The following table gives the band gap, ionisation energy and effective hole mass for 9 single layers. The values are results of PBE+D3(BJ) calculations run in GPAW 26.7.0.

```json
[
  {"crystal": "SI2O6", "band gap (eV)": 2.141, "ionisation energy (eV)": 7.384, "hole mass (mₑ)": 0.81},
  {"crystal": "ZrHfN2Cl2", "band gap (eV)": 2.130, "ionisation energy (eV)": 6.667, "hole mass (mₑ)": 5.72},
  {"crystal": "AuI", "band gap (eV)": 1.736, "ionisation energy (eV)": 4.868, "hole mass (mₑ)": 0.41},
  {"crystal": "WMo2Se4S2", "band gap (eV)": 1.607, "ionisation energy (eV)": 5.381, "hole mass (mₑ)": 0.59},
  {"crystal": "Mo2TeS3", "band gap (eV)": 1.485, "ionisation energy (eV)": 5.318, "hole mass (mₑ)": 1.86},
  {"crystal": "GaAgBr4", "band gap (eV)": 1.406, "ionisation energy (eV)": 6.024, "hole mass (mₑ)": 0.93},
  {"crystal": "Al2Cu2Bi2S3Cl8", "band gap (eV)": 1.375, "ionisation energy (eV)": 6.191, "hole mass (mₑ)": 0.31},
  {"crystal": "ZrHf3S8", "band gap (eV)": 1.152, "ionisation energy (eV)": 6.361, "hole mass (mₑ)": 0.25},
  {"crystal": "ZrHf4Se10", "band gap (eV)": 0.458, "ionisation energy (eV)": 5.478, "hole mass (mₑ)": 0.17}
]
```

Among the entries, ZrHfN2Cl2 has the largest effective hole mass, at 5.72 mₑ, and ZrHf4Se10 has the smallest effective hole mass, at 0.17 mₑ. Crystals with a larger effective hole mass tend to have a larger band gap as well, although the relation is not strict. A counterexample is provided by GaAgBr4 and AuI. The former has the larger effective hole mass, 0.93 mₑ as opposed to 0.41 mₑ, but the smaller band gap, 1.406 eV as opposed to 1.736 eV.